Crystals that contain copper: density of states near the Fermi level and Fermi velocity

We calculated the density of states near the Fermi level and Fermi velocity of 10 crystals that contain copper with PBEsol, using GPAW, and list them in the table.

```
crystal   structure  DOS within 0.2 eV of the Fermi level (states/eV per atom)  mean Fermi velocity (×10⁵ m/s)
CuAuSb2       P-3m1                                                        0.4                           8.122
LiCu      CsCl type                                                        0.3                           8.047
Nb2CoCu          Pm                                                        1.0                           2.763
Cu2AuSn      P4/mmm                                                        0.3                          10.493
CuHgO2         P3m1                                                        0.8                           1.929
AlCuAg         P3m1                                                        0.3                           9.243
TiAlCoCu       P4mm                                                        0.7                           3.016
Ni2CuW      Heusler                                                        0.9                           2.489
Cu2PSe         R-3m                                                        0.5                           7.263
AlCoCuRu       P4mm                                                        1.2                           2.595
```

Crystals with a higher Fermi velocity tend to have a lower density of states near the Fermi level. One exception is Nb2CoCu, which has a higher Fermi velocity than CuHgO2 (2.763 ×10⁵ m/s against 1.929 ×10⁵ m/s) but a higher density of states near the Fermi level (1.0 states/eV per atom against 0.8 states/eV per atom). The Fermi velocity ranges from 1.929 ×10⁵ m/s for CuHgO2 up to 10.493 ×10⁵ m/s for Cu2AuSn.